Using Quantum ESPRESSO, I obtained the mean nearest-neighbour distance and net spin moment per atom of 17 crystals that contain cobalt at the PBE level. These calculated values are listed in the table.

```
crystal              mean nearest-neighbour distance (Å)  net moment per atom (μB)
Fe2Co (Fmmm)                                       2.453                      2.32
Mn2FeCo9 (P4/mmm)                                  2.497                      1.80
Fe3CoNi5Pt3 (Pmm2)                                 2.561                      1.27
CoPt (CsCl type)                                   2.607                      1.17
Co2Au (I4/mmm)                                     2.506                      1.17
Co2NiIr (P2_1/m)                                   2.495                      1.09
FeCoB (Ima2)                                       2.132                      1.07
Fe2Co21B6 (Fm-3m)                                  2.108                      1.05
MnGaCo2 (Heusler)                                  2.472                      1.04
AlCo2Ni (P-6m2)                                    2.482                      0.90
CoAg (P4/nmm)                                      2.570                      0.88
AlCo2Ni (I4/mmm)                                   2.505                      0.78
Co2PtGe (Heusler)                                  2.567                      0.68
CoAg3 (Cu3Au type)                                 2.856                      0.43
TiCo4W (F-43m)                                     2.473                      0.32
Co3AlB (Pm-3m)                                     2.037                      0.21
Hf2CoNi3Si4 (P-4m2)                                2.386                      0.06
```

The calculated net spin moment per atom is smallest for Hf2CoNi3Si4, with 0.06 μB, and largest for Fe2Co, with 2.32 μB. The net spin moments per atom and mean nearest-neighbour distances in the table do not vary together in any evident manner.